The table lists linear thermal expansion coefficient at 300 K, Grüneisen parameter and effective electron mass for 11 crystals that contain tellurium, calculated with PBEsol in VASP.

```
crystal        structure  linear thermal expansion at 300 K (×10⁻⁶/K)  Grüneisen parameter at 300 K  electron mass (mₑ)
SrCa3Te4           Pm-3m                                           16                          1.49                0.33
Ba3SrTe4           Pm-3m                                           15                          1.47                0.35
RbKTe       half-Heusler                                           28                          1.32                0.29
Rb2Te       antifluorite                                           28                          1.31                0.29
Li8TeS3            Pm-3m                                           24                          1.29                0.39
BeTe         zinc blende                                            7                          0.85                0.34
ZnTe            wurtzite                                            8                          0.84                0.09
Zn2CdTeSe2          P3m1                                            6                          0.70                0.07
ZnCdTeSe            Pmm2                                            6                          0.69                0.06
In2CdTe4             I-4                                           10                          0.64                0.08
MgHgTeSe            Pmm2                                            3                          0.31                0.06
```

Effective electron mass averages 0.06 mₑ over the 3 crystals that contain selenium and 0.27 mₑ over the remaining ones. On the whole, Grüneisen parameter follows effective electron mass: the larger the effective electron mass, the larger the Grüneisen parameter, with exceptions. Li8TeS3 and SrCa3Te4 go against this: Li8TeS3 has the larger effective electron mass (0.39 mₑ against 0.33 mₑ) but the smaller Grüneisen parameter (1.29 against 1.49).